The table lists minimum optical phonon frequency and mean nearest-neighbour distance for 8 crystals of space group R3m, calculated with r2SCAN in the unnamed code.

\begin{tabular}{lrr}
\hline
crystal & min. optical phonon at Γ (cm⁻¹) & mean nearest-neighbour distance (Å) \\
\hline
Al2GaIn2N5 & 61.4 & 1.9462 \\
Al2In3N5 & 57.7 & 1.9892 \\
Al2In3P5 & 44.2 & 2.4385 \\
Al2In3As5 & 35.4 & 2.5267 \\
AlGaIn2Sb4 & 31.1 & 2.7086 \\
Mg5Te2S3 & 30.5 & 2.5171 \\
Al2In3Sb5 & 28.1 & 2.7447 \\
Zn5Cd2Se7 & 23.5 & 2.4773 \\
\hline
\end{tabular}

Minimum optical phonon frequency spans from 23.5 cm⁻¹ for Zn5Cd2Se7 to 61.4 cm⁻¹ for Al2GaIn2N5. On the whole, mean nearest-neighbour distance runs against minimum optical phonon frequency: the higher the minimum optical phonon frequency, the smaller the mean nearest-neighbour distance, with exceptions. One exception: the minimum optical phonon frequency of AlGaIn2Sb4 is higher than that of Zn5Cd2Se7, 31.1 cm⁻¹ against 23.5 cm⁻¹, yet its mean nearest-neighbour distance, 2.7086 Å, is larger than 2.4773 Å.